# Crystals that contain bismuth: band gaps

For 13 crystals that contain bismuth, WC calculations in Quantum ESPRESSO yield the band gaps shown in the table. The structures are relaxed with r2SCAN first and then used as they are. We take the mean atomic mass from the formula. It is not a calculation result.

| crystal | mean atomic mass (u) | band gap (eV) |
|---|---|---|
| InCu2Pd2SnBi2 (P3m1) | 123.9 | 0.0 |
| CsLaBi2O7 (P4/mmm) | 72.9 | 0.0 |
| In2Cu3Bi (Amm2) | 104.9 | 0.0 |
| InCuPdBi (P3m1) | 123.4 | 0.0 |
| CoPdBiAs (Pmm2) | 112.3 | 0.0 |
| Ti3Bi4O12 (I4/mmm) | 61.7 | 1.5 |
| Ca2TaBiO6 (Fm-3m) | 56.6 | 1.8 |
| ScBiO3 (R-3c) | 60.4 | 1.9 |
| BiSbO3 (R-3) | 75.7 | 2.0 |
| YBiO3 (P-3m1) | 69.2 | 2.1 |
| BaTa2Bi2O9 (I4/mmm) | 75.8 | 2.1 |
| Ca2TaBiO6 (C2/m) | 56.6 | 2.3 |
| LaAl2BiO6 (P4/mmm) | 49.8 | 3.0 |

Crystals that contain oxygen, 9 in all, average 1.9 eV in band gap, against 0.0 eV for the remainder. A higher mean atomic mass usually goes with a smaller band gap in this set. The trend fails for BaTa2Bi2O9 against Ti3Bi4O12: BaTa2Bi2O9 leads in mean atomic mass (75.8 u against 61.7 u), but its band gap is larger (2.1 eV against 1.5 eV).